# Calculated electron affinity, ionisation energy and energy above the bulk for sheets that contain tin

Let's start with the table. It has 8 sheets that contain tin, and the electron affinity, ionisation energy and energy above the bulk for each come from calculations with rVV10 in VASP.

| crystal | form | electron affinity (eV) | ionisation energy (eV) | energy above the bulk (J/m²) |
|---|---|---|---|---|
| SnS2 | 3 layers | 5.510 | 6.77 | 0.38 |
| GeSnF4 | 2 layers | 2.638 | 6.43 | 0.51 |
| GeSnI2Br2 | 3 layers | 4.449 | 6.03 | 0.27 |
| ZrSn3Se8 | 2 layers | 5.962 | 5.99 | 0.39 |
| PtSnSe4 | single layer | 4.841 | 5.60 | 0.46 |
| SnO | 2 layers | 3.228 | 5.31 | 0.41 |
| SnS | 2 layers | 3.487 | 4.71 | 0.58 |
| SnSe | 3 layers | 3.823 | 4.56 | 0.53 |

A crystal with a higher ionisation energy here usually has a lower energy above the bulk, though it isn't a strict rule. Not every crystal fits, though. GeSnF4 has an ionisation energy of 6.43 eV against 5.99 eV for ZrSn3Se8, but its energy above the bulk, at 0.51 J/m², is higher than the 0.39 J/m² of ZrSn3Se8. For ionisation energy, the two ends are SnS2 at 6.77 eV and SnSe at 4.56 eV.